Comparing point defects in crystals that contain oxygen by maximum atomic spin moment and gap between filled and empty levels

None of the numbers below were measured. The maximum atomic spin moment and gap between filled and empty levels of these 9 point defects in crystals that contain oxygen were calculated with HSE06 in VASP 6.6.1. These calculations start from structures that had already been relaxed with another method, r2SCAN.

```
crystal  crystal structure                             defect  max. spin moment of an atom (μB)  gap between filled and empty levels (eV)
LaAlO3                R-3c                             25% Ni                              1.17                                      0.00
Zr3TiO8              P-43m                            12.5% N                              0.49                                      0.00
GeO2                rutile         Li-doped, cell of 24 atoms                              0.47                                      0.00
YClO                P4/nmm  Li interstitial, cell of 25 atoms                              0.10                                      0.26
Sr4SnO6               R-3c         In-doped, cell of 44 atoms                              0.14                                      0.35
TiNiO3                 R-3          F-doped, cell of 40 atoms                              1.72                                      0.48
SnO2                rutile                           3.12% As                              0.44                                      1.08
PbTiO3                P4mm                             25% Ga                              0.41                                      1.35
TiO2                rutile                             25% La                              0.72                                      2.32
```

Knowing the gap between filled and empty levels of a crystal here tells you little about its maximum atomic spin moment. F-doped TiNiO3 has the largest maximum atomic spin moment in the table, at 1.72 μB, and the Li interstitial in YClO the smallest, at 0.10 μB.